Below are the minimum optical phonon frequency, formation energy, density and mean nearest-neighbour distance of 15 crystals that contain tellurium. They were calculated with rVV10. The program was the unnamed code.

```
crystal            min. optical phonon at Γ (cm⁻¹)  formation energy (eV/atom)  density (g/cm³)  mean nearest-neighbour distance (Å)
TaMoTe4 (P-6m2)                              20.64                      -0.202             7.95                               2.8010
Ge2TeSe (Pmc2_1)                             16.67                      -0.154             5.26                               2.6685
Te2H16C11 (P-1)                              21.62                      -0.047             2.28                               1.2109
Ga3GeBiTe7 (P3m1)                           -63.95                      -0.141             6.37                               2.9205
Bi5PTe3Se3 (P3m1)                            17.47                      -0.231             7.38                               3.0202
ZrNbTe2S2 (P-6m2)                           -50.32                      -0.834             5.73                               2.7417
Pb2TeO (P-4m2)                             -173.80                      -0.155             8.41                               2.9533
TeH2C6S2I2 (P-1)                             22.26                       0.189             3.35                               1.5307
Pb4Te2SeS (Pm)                               20.14                      -0.471             7.46                               3.0084
TeH8C13 (P2/c)                               14.54                       0.005             1.95                               1.2083
BiTeBr (P6_3mc)                              20.16                      -0.619             6.44                               3.1006
BiTeI (P6_3mc)                               19.33                      -0.528             6.54                               3.1716
WMo3Te8 (Imm2)                               22.37                      -0.129             7.77                               2.7655
SiTe2 (Ibam)                                 46.35                       0.039             4.54                               2.5671
Zr2Te3Se (P-3m1)                             49.60                      -0.951             5.90                               2.8524
```

The density ranges from 1.95 g/cm³ for TeH8C13 to 8.41 g/cm³ for Pb2TeO. The table shows a tendency. The mean nearest-neighbour distance mostly grows with the density. Compare TaMoTe4 with BiTeBr. The density is higher for TaMoTe4 (7.95 g/cm³ against 6.44 g/cm³). The mean nearest-neighbour distance is smaller for TaMoTe4 (2.8010 Å against 3.1006 Å). This runs against the tendency. The comparison of Pb2TeO with BiTeI also runs against the tendency. The density is 8.41 g/cm³ for Pb2TeO and 6.54 g/cm³ for BiTeI, so it is higher for Pb2TeO. The mean nearest-neighbour distance is 2.9533 Å for Pb2TeO and 3.1716 Å for BiTeI, so it is smaller for Pb2TeO. Of the crystals in the table, 3 contain carbon. For these, the density averages 2.53 g/cm³. For the rest, it averages 6.65 g/cm³. By convention, the table reports an imaginary phonon frequency as a negative value. When such a value appears, the structure is not stable in this form.